Crystals of space group Cm and their calculated volume per atom, density and density of states near the Fermi level

For 8 crystals of space group Cm, the volume per atom, density and density of states near the Fermi level given here were obtained from PBEsol calculations carried out with the unnamed code. The mean atomic mass listed in the table is not a result of the calculations but follows directly from the chemical formula.

| crystal | volume per atom (Å³) | density (g/cm³) | DOS within 0.2 eV of the Fermi level (states/eV per atom) | mean atomic mass (u) |
|---|---|---|---|---|
| Zr2Ti3 | 19.0 | 5.69 | 1.2 | 65.21 |
| Ta5SbAs3 | 18.5 | 12.45 | 0.3 | 139.03 |
| Ni3Sn3Bi | 18.2 | 9.65 | 0.5 | 105.88 |
| Nb4As3P | 16.7 | 7.78 | 0.2 | 78.42 |
| VMnAg5 | 16.1 | 9.53 | 0.8 | 92.18 |
| Ir4SiGe3 | 15.7 | 13.40 | 0.3 | 126.86 |
| Al5NiCu2Ag2 | 14.7 | 6.06 | 0.2 | 53.64 |
| WN | 10.8 | 15.28 | 0.1 | 98.92 |

- At one end of the range stands WN, whose density of 15.28 g/cm³ is the highest in the table, and at the other end Zr2Ti3, with 5.69 g/cm³.
- There is a general tendency for the density to be higher in crystals whose mean atomic mass is higher.
- Ta5SbAs3 and WN go against this: Ta5SbAs3 has the higher mean atomic mass of the two (139.03 u against 98.92 u), yet its density is lower (12.45 g/cm³ against 15.28 g/cm³).
- The atoms of Ta5SbAs3 take up more room than those of WN, 18.5 Å³ per atom compared with 10.8 Å³, and this is why Ta5SbAs3 is the less dense crystal although its atoms are heavier. Density is simply mean atomic mass divided by volume per atom.